For 9 crystals of space group R3m that contain phosphorus the table gives band gap and formation energy. The numbers were calculated with PBEsol, run in SIESTA 5.4.2. No calculation is needed for the mean atomic mass, since the formula fixes it.

| crystal | band gap (eV) | mean atomic mass (u) | formation energy (eV/atom) |
|---|---|---|---|
| In4SbAs2P | 0.00 | 95 | -0.13 |
| In5As4P | 0.00 | 90 | -0.21 |
| GaIn4As4P | 0.00 | 86 | -0.22 |
| AlIn3Sb2P2 | 0.00 | 85 | -0.10 |
| AlIn3As2P2 | 0.42 | 73 | -0.25 |
| Ga2In3As2P3 | 0.18 | 73 | -0.24 |
| GaIn3P4 | 0.49 | 67 | -0.22 |
| Ga5As3P2 | 0.85 | 64 | -0.35 |
| AlGaAsP | 1.19 | 51 | -0.42 |

Split the table: the 5 crystals that contain gallium average 0.54 eV in band gap, the remaining ones 0.10 eV. On the whole, the crystals with a higher mean atomic mass are the ones with a smaller band gap.

The band gaps here come from PBEsol, which usually puts them below the measured values. Whether all of these crystals can be made is not something these calculations show. Some exist only on paper so far.